Computed volume per atom and density of crystals of three elements

The chgnet package calculations at the CHGNet 0.3.0 level provide the volume per atom and density listed here for 8 crystals of three elements. No calculation is involved in the mean atomic mass, which is taken from the formula.

| crystal | structure | volume per atom (Å³) | density (g/cm³) | mean atomic mass (u) |
|---|---|---|---|---|
| CaMgO2 | R-3m | 11.830 | 3.4 | 24 |
| GeSiC2 | P-4m2 | 11.292 | 4.6 | 31 |
| MgCd3F8 | Pm-3m | 13.100 | 5.4 | 43 |
| LaAl4Co | Pmma | 18.367 | 4.6 | 51 |
| SnPbO3 | Amm2 | 14.348 | 8.7 | 75 |
| NiPdGe2 | P2_1/m | 15.273 | 8.4 | 78 |
| Sn6SeS5 | C2/m | 25.549 | 5.2 | 79 |
| HfCoW | Fmmm | 15.637 | 14.9 | 140 |

The table shows a tendency for a larger volume per atom to go along with a higher mean atomic mass. Not every pair follows this. For LaAl4Co, the volume per atom is larger than for NiPdGe2 (18.367 Å³ against 15.273 Å³), but the mean atomic mass is lower (51 u against 78 u). With 25.549 Å³, Sn6SeS5 has the largest volume per atom listed, while GeSiC2 has the smallest at 11.292 Å³.